Crystals of space group P4/mmm: Fermi velocity and density of states near the Fermi level

Listed below are the Fermi velocity and density of states near the Fermi level of 11 crystals of space group P4/mmm, as calculated in VASP 6.6.1 with r2SCAN. The calculations were performed on crystal structures that had first been relaxed with PBEsol. Whereas the other quantities were calculated, the mean atomic mass is fixed by the chemical formula.

```
crystal  mean Fermi velocity (×10⁵ m/s)  mean atomic mass (u)  DOS within 0.2 eV of the Fermi level (states/eV per atom)
TaIr2W                            6.528                 187.3                                                      0.583
InTlBi2                           8.994                 184.3                                                      0.486
TaRhIr2                           6.462                 167.1                                                      0.351
HgPbSe2                           7.219                 141.4                                                      0.227
VIr                               4.704                 121.6                                                      1.014
AgSn                             12.472                 113.3                                                      0.344
Co2NiIr                           3.283                  92.2                                                      0.984
CuPbO2                            5.438                  75.7                                                      0.268
VWN2                              4.102                  65.7                                                      0.582
V2MnNi                            2.454                  53.9                                                      1.222
MnAl                              5.040                  41.0                                                      0.477
```

On the whole, the density of states near the Fermi level is lower where the Fermi velocity is higher. The tendency does not hold for InTlBi2 and CuPbO2. The Fermi velocity is 8.994 ×10⁵ m/s for InTlBi2 and 5.438 ×10⁵ m/s for CuPbO2, but the density of states near the Fermi level of InTlBi2, 0.486 states/eV per atom, is higher than the 0.268 states/eV per atom of CuPbO2. A further exception is found for TaIr2W and MnAl. Although TaIr2W has the higher Fermi velocity (6.528 ×10⁵ m/s against 5.040 ×10⁵ m/s), its density of states near the Fermi level of 0.583 states/eV per atom is higher than that of MnAl, which is 0.477 states/eV per atom. Of the crystals in the table, V2MnNi has the highest density of states near the Fermi level (1.222 states/eV per atom) and HgPbSe2 the lowest (0.227 states/eV per atom).